Table of elastic constant C11 and volume per atom for crystals of space group Im-3m

For 11 crystals of space group Im-3m, we calculated the elastic constant C11 and volume per atom with PET-OMAD-S, using UPET. The results are collected in the table below.

```
crystal    C11 (GPa)  volume per atom (Å³)
Ta3In5            63                 19.72
Pt3Sn7            89                 22.05
Ta5In3           116                 18.48
AgTe3            117                 27.37
Cd7Pt3           120                 20.60
Zn7Pt3           128                 16.58
Ta7W             211                 17.35
Zr4Pt7Ge6        217                 16.52
Nb7Au            224                 17.35
TaW7             421                 15.90
K3W4O12          491                 12.42
```

In most cases, the crystal with the larger volume per atom has the lower elastic constant C11. An example that does not fit is AgTe3, whose volume per atom (27.37 Å³) is larger than that of Ta3In5 (19.72 Å³), although its elastic constant C11 (117 GPa) is higher than that of Ta3In5 (63 GPa). At the top of the range in elastic constant C11 sits K3W4O12 with 491 GPa, and at the bottom Ta3In5 with 63 GPa.